**Crystals of space group Amm2 that contain selenium and their computed volume per atom, band gap and density**

For 6 crystals of space group Amm2 that contain selenium, we calculated volume per atom, band gap and density with PBEsol as implemented in SIESTA, and the results are collected below. The mean atomic mass column is not a result of the calculations but follows from the formula.

| crystal | volume per atom (Å³) | band gap (eV) | density (g/cm³) | mean atomic mass (u) |
|---|---|---|---|---|
| InCuSe2 | 24.950 | 0.00 | 5.596 | 84.1 |
| ZnCoCu4Pb2Se8 | 23.569 | 0.00 | 6.274 | 89.0 |
| ZnCdCu4Ge2Se8 | 22.382 | 0.00 | 5.606 | 75.6 |
| Zn3HgSe2S2 | 22.693 | 0.85 | 5.660 | 77.3 |
| Mg2ZnHgSe2S2 | 24.454 | 1.35 | 4.555 | 67.1 |
| Mg3HgSe2S2 | 25.376 | 1.46 | 4.054 | 61.9 |

- Taking the 3 crystals that contain sulfur on their own gives a mean band gap of 1.22 eV, against 0.00 eV for the others.
- If you compare crystals two at a time, the one with the larger band gap mostly has the lower mean atomic mass.
- Look at Zn3HgSe2S2 and ZnCdCu4Ge2Se8 to see that the rule is not strict: Zn3HgSe2S2 has a larger band gap (0.85 eV against 0.00 eV), but a higher mean atomic mass (77.3 u against 75.6 u).